## Calculated outward shift of the neighbours and maximum shift of a host atom of point defects in crystals that contain nickel

The following table gives outward shift of the neighbours and maximum shift of a host atom for 10 point defects in crystals that contain nickel. Each value is a calculated one. The method is PBEsol, and the program is VASP 6.6.1.

```
crystal,crystal structure,defect,mean outward shift of neighbours (Å),max. shift of a host atom (Å)
Na2NiO2,P-3m1,"Ni vacancy, cell of 34 atoms",0.2,0.38
LuNiSb,half-Heusler,"Sb-on-Ni antisite, cell of 24 atoms",0.2,0.30
NiSi,P2_13,"Ni-on-Si antisite, cell of 32 atoms",0.1,0.17
Co2NiRuSi8,I4/mmm,"Co-on-Si antisite, cell of 24 atoms",0.0,0.11
Sc2InNi2,P4/mbm,"Sc-on-In antisite, cell of 30 atoms",0.0,0.11
Be4NiSi,F-43m,"Ni-on-Be antisite, cell of 24 atoms",0.0,0.11
LuNiBi,half-Heusler,"Bi vacancy, cell of 23 atoms",0.1,0.11
Al3Ni2Cu,P4mm,"Ni-on-Cu antisite, cell of 24 atoms",0.0,0.09
NiSi2,fluorite,"Si-on-Ni antisite, cell of 24 atoms",0.1,0.08
FeNiB2,Amm2,"Fe-on-Ni antisite, cell of 24 atoms",0.0,0.06
```

The Ni vacancy in Na2NiO2 has the largest maximum shift of a host atom in the table, 0.38 Å. The Fe-on-Ni antisite in FeNiB2 has the smallest, 0.06 Å. The outward shift of the neighbours and the maximum shift of a host atom tend to rise together. A larger outward shift of the neighbours usually goes with a larger maximum shift of a host atom. The Si-on-Ni antisite in NiSi2 and the Co-on-Si antisite in Co2NiRuSi8 break the pattern. The outward shift of the neighbours is 0.1 Å for the Si-on-Ni antisite in NiSi2 and 0.0 Å for the Co-on-Si antisite in Co2NiRuSi8. The maximum shift of a host atom is 0.08 Å for the Si-on-Ni antisite in NiSi2 and 0.11 Å for the Co-on-Si antisite in Co2NiRuSi8, so that of the Si-on-Ni antisite in NiSi2 is smaller.